# Mean nearest-neighbour distance and density for a set of crystals of space group P3m1

Calculations with rVV10 in the unnamed code provided the mean nearest-neighbour distance and density of the 14 crystals of space group P3m1 in the table. Values of the mean atomic mass were obtained from the formula, not from the calculations.

```
crystal,mean atomic mass (u),mean nearest-neighbour distance (Å),density (g/cm³)
HfSi2C3,45.1,1.8906,6.377
Ga3GeBiTe7,115.3,2.9205,6.370
GaGeSnSbSe5,86.4,2.8198,5.586
TaMoTe3S,115.3,2.7022,7.623
NbSnTeSe3,96.0,2.7651,6.171
Sc4In2Sb3N3,68.1,2.3873,5.074
SnPBr,76.5,2.7482,4.620
GaInSbN,80.1,2.4505,6.291
MgWGe2O5,48.2,2.0145,5.524
Ga2AsI,85.3,2.6919,4.352
Ti2MnSe2S4,48.5,2.4438,4.013
Sc5SbTe7Se2,93.2,2.8806,5.207
GaInGe2Te5,107.5,2.9239,6.012
GaGe2SbTe4Se,102.9,2.9278,5.915
```

With 2.9278 Å, the mean nearest-neighbour distance of GaGe2SbTe4Se is the largest in the set. With 1.8906 Å, that of HfSi2C3 is the smallest. In general, the mean nearest-neighbour distance is larger where the mean atomic mass is higher. An exception is TaMoTe3S: its mean atomic mass is higher than that of Sc5SbTe7Se2 (115.3 u against 93.2 u), yet its mean nearest-neighbour distance is smaller (2.7022 Å against 2.8806 Å). The mean atomic mass is almost equal for MgWGe2O5 and Ti2MnSe2S4, at 48.2 u and 48.5 u. The mean nearest-neighbour distance, in contrast, is 2.0145 Å for MgWGe2O5 and 2.4438 Å for Ti2MnSe2S4. Whether each of these crystals can be made is not determined by these calculations, and some are known only on paper.